# Point defects in crystals that contain tantalum: computed distance to the site's neighbours and substitution energy

The table lists distance to the site's neighbours and substitution energy for 12 point defects in crystals that contain tantalum, calculated at the SevenNet-l3i5 level with SevenNet.

| crystal | crystal structure | defect | mean distance to neighbours (Å) | substitution energy (eV) |
|---|---|---|---|---|
| Ta6AgAu | Pm-3 | Cu-doped, cell of 32 atoms | 2.8499 | -0.740 |
| TaAlPb2O6 | P4/mmm | Cl-doped, cell of 30 atoms | 2.7518 | 2.667 |
| LiTaO3 | Cmcm | Br-doped, cell of 30 atoms | 2.7230 | 3.073 |
| HfTaNb2S8 | – | Se-doped, sheet, cell of 36 atoms | 2.6447 | 0.271 |
| TiTaSi4 | Amm2 | Al-doped, cell of 30 atoms | 2.6021 | 0.025 |
| Ta6CN2 | P-31m | F-doped, cell of 27 atoms | 2.2858 | 1.348 |
| TaNbC | P3m1 | Zr-doped, cell of 27 atoms | 2.2778 | 0.034 |
| MgTa2O6 | P4_2/mnm | Ag-doped, cell of 36 atoms | 2.2703 | 6.400 |
| TaNbN2 | P-6m2 | C-doped, cell of 48 atoms | 2.2031 | 0.997 |
| Ba2TaSnO6 | P4/mmm | In-doped, cell of 40 atoms | 2.1767 | -1.159 |
| TaMo3N4 | P-3m1 | Cr-doped, cell of 32 atoms | 2.1513 | -0.216 |
| TaNO | C2/m | Ge-doped, cell of 36 atoms | 1.9950 | 4.404 |

The substitution energies span -1.159 eV (In-doped Ba2TaSnO6) to 6.400 eV (Ag-doped MgTa2O6). Knowing the distance to the site's neighbours of a crystal here says little about its substitution energy. The defects are neutral, and their energies are for atoms exchanged with the pure elements.